Computed defect formation energy and density of states near the Fermi level of point defects in crystals that contain aluminium

The table below lists defect formation energy and density of states near the Fermi level for 10 point defects in crystals that contain aluminium. All values were calculated with PBEsol in GPAW 26.7.0.

| crystal | crystal structure | defect | defect formation energy (eV) | DOS within 0.4 eV of the Fermi level (states/eV per atom) |
|---|---|---|---|---|
| TiAlCo2 | P4/mmm | Al-on-Ti antisite, cell of 32 atoms | −0.5 | 0.66 |
| Ti3NbAl2C2 | P3m1 | Ti vacancy (site 2 of 3), cell of 31 atoms | 6.0 | 0.54 |
| TiTaAl6 | Cmmm | Al vacancy (site 2 of 3), cell of 31 atoms | 2.8 | 0.44 |
| TiAlCu6 | Pmm2 | Al-on-Ti antisite, cell of 32 atoms | −0.6 | 0.42 |
| Al4CuRu | R-3m | Al-on-Ru antisite, cell of 24 atoms | 1.3 | 0.40 |
| Al7Si | P4/mmm | Al-on-Si antisite, cell of 32 atoms | −0.3 | 0.37 |
| Al4CuAu | Cccm | Au vacancy, cell of 35 atoms | 1.5 | 0.37 |
| Al2NiRu | Heusler | Ru vacancy, cell of 31 atoms | 0.7 | 0.34 |
| Al5Ni3 | P4/mmm | H interstitial, cell of 33 atoms | 0.7 | 0.33 |
| Al2CuS4 | – | S vacancy (next to 3 Cu), sheet, cell of 27 atoms | 0.2 | 0.27 |

No clear link between the density of states near the Fermi level and the defect formation energy appears in these results. The 4 crystals that contain titanium have a mean density of states near the Fermi level of 0.52 states/eV per atom. The others average 0.35 states/eV per atom. Each defect is neutral. Its energy counts atoms as exchanged with the pure elements.